## Minimum direct gaps of crystals of three elements

Minimum direct gaps of 11 crystals of three elements, from LDA calculations in Quantum ESPRESSO. Structures were relaxed beforehand with PBEsol. The mean atomic mass is not calculated but taken from the formula.

```
crystal         structure  mean atomic mass (u)  minimum direct gap (eV)
CaLiN                Pnma                    20                     1.54
GaAlN2               R-3m                    31                     2.63
YAlO3    cubic perovskite                    33                     3.42
SrMg2N2              P4mm                    33                     1.38
LaAs3O8                Cm                    41                     2.46
Y2AlN3              P-3m1                    41                     1.37
Al2SeS             Pmn2_1                    41                     1.75
WTeO6                 R-3                    51                     2.40
Ga4AsP3             P-4m2                    56                     1.26
InAgO2               R-3m                    64                     0.99
Zn4Te3S              Pmm2                    85                     0.80
```

- Minimum direct gap ranges from 0.80 eV for Zn4Te3S to 3.42 eV for YAlO3.
- Where minimum direct gap is larger, mean atomic mass is mostly lower.
- Against the trend, LaAs3O8 has a larger minimum direct gap than CaLiN, 2.46 eV against 1.54 eV, while its mean atomic mass of 41 u is higher than the 20 u of CaLiN.
- 4 crystals contain oxygen. Their mean minimum direct gap is 2.32 eV, that of the others 1.53 eV.